## Log entry, crystals of space group I-4: formation energy, Debye temperature and elastic constant C11

We ran MACE-MPA-0 calculations in MACE on 14 crystals of space group I-4 and collected their formation energy, Debye temperature and elastic constant C11 in the table below.

| crystal | formation energy (eV/atom) | elastic Debye temperature (K) | C11 (GPa) |
|---|---|---|---|
| HfSnTe4 | −0.298 | 105 | 16.65 |
| SiSnSe4 | −0.386 | 159 | 27.73 |
| HfWS4 | −0.683 | 138 | 32.57 |
| GaPO4 | −2.314 | 351 | 59.95 |
| AlPO4 | −2.839 | 434 | 74.69 |
| BeSO4 | −2.015 | 520 | 79.30 |
| Zn4BeSe5 | −0.735 | 288 | 94.65 |
| Ga2CdO4 | −1.769 | 320 | 104.23 |
| AlGa4As5 | −0.380 | 307 | 105.32 |
| ZrHfSiGeS8 | −0.858 | 334 | 147.21 |
| BPO4 | −2.484 | 701 | 154.63 |
| ScZn2PN4 | −0.743 | 557 | 209.16 |
| LiAgB2O4 | −1.930 | 644 | 301.46 |
| ScTaGe2O8 | −2.524 | 525 | 400.25 |

No crystal in the table has an elastic constant C11 above that of ScTaGe2O8 (400.25 GPa) or below that of HfSnTe4 (16.65 GPa). Where the elastic constant C11 is higher, the Debye temperature is usually higher too. Take AlGa4As5 (elastic constant C11 105.32 GPa, Debye temperature 307 K) and AlPO4 (elastic constant C11 74.69 GPa, Debye temperature 434 K). The first has the higher elastic constant C11, but its Debye temperature is lower, which goes against the trend. Another case is Zn4BeSe5 against GaPO4. With 94.65 GPa, Zn4BeSe5 has a higher elastic constant C11 than GaPO4 with 59.95 GPa, and still the Debye temperature of Zn4BeSe5, 288 K, is lower than that of GaPO4, 351 K. Look at BPO4 154.63 GPa, AlPO4 74.69 GPa, GaPO4 59.95 GPa. One element is swapped for the next one down its group each time, and the elastic constant C11 decreases at every step.

Not every crystal listed here need exist outside the calculation. Calculations of this kind do not show whether they can all be made, and some exist only on paper.